**Table of gap between filled and empty levels and maximum atomic spin moment for point defects in crystals that contain vanadium**

The table lists the gap between filled and empty levels and maximum atomic spin moment of 9 point defects in crystals that contain vanadium, calculated with PBE in GPAW 26.7.0.

| crystal | crystal structure | defect | gap between filled and empty levels (eV) | max. spin moment of an atom (μB) |
|---|---|---|---|---|
| CaV2O6 | C2/m | 16.7% Mo | 0.000 | 0.37 |
| Mg2VBiO6 | Pnma | V vacancy, cell of 39 atoms | 0.536 | 0.32 |
| VFeO4 | Cmcm | Sn-doped, cell of 36 atoms | 0.102 | 3.95 |
| Ti2VGeO8 | Cmm2 | Ge-on-Ti antisite (site 1 of 2), cell of 24 atoms | 0.154 | 0.91 |
| Cs2SrV4O12 | P4/mmm | V vacancy, cell of 37 atoms | 0.000 | 0.60 |
| Ti3VO8 | Pm | N-doped, cell of 24 atoms | 0.321 | 0.79 |
| LuVO4 | I4_1/a | O vacancy, cell of 23 atoms | 0.000 | 1.30 |
| KVCu2Se4 | Ama2 | 25% Co | 0.175 | 1.64 |
| NbVO5 | Cm | O vacancy (next to 1 Nb and 2 V), cell of 27 atoms | 0.075 | 0.79 |

Knowing the gap between filled and empty levels of a crystal in this table says little about its maximum atomic spin moment. The largest maximum atomic spin moment in the table belongs to Sn-doped VFeO4 (3.95 μB), the smallest to the V vacancy in Mg2VBiO6 (0.32 μB).